**Computed volume per atom and minimum direct gap for crystals of three elements**

I ran optB88-vdW calculations in SIESTA for 8 crystals of three elements, and the table below gives the volume per atom and minimum direct gap that came out of them.

| crystal | structure | volume per atom (Å³) | minimum direct gap (eV) |
|---|---|---|---|
| Mg2ZnO3 | P-3m1 | 9.80 | 3.13 |
| LuTaO4 | Cmmm | 13.05 | 2.54 |
| CaTiO3 | cubic perovskite | 11.61 | 2.37 |
| LiAg3Cl4 | P-43m | 25.70 | 2.09 |
| Sc4GaN5 | I4/m | 11.25 | 1.47 |
| BaLiAs | P-6m2 | 27.26 | 0.76 |
| ZnSnS2 | P-6m2 | 27.52 | 0.43 |
| GeSb2S4 | R3m | 24.26 | 0.25 |

Mg2ZnO3 comes out with the largest minimum direct gap in the table (3.13 eV), and GeSb2S4 with the smallest minimum direct gap (0.25 eV). The minimum direct gap and the volume per atom broadly run against each other here, so that a larger minimum direct gap usually comes with a smaller volume per atom. An example that does not follow the pattern is LuTaO4, whose minimum direct gap of 2.54 eV exceeds the 1.47 eV of Sc4GaN5, while the volume per atom of LuTaO4 (13.05 Å³) is larger than that of Sc4GaN5 (11.25 Å³).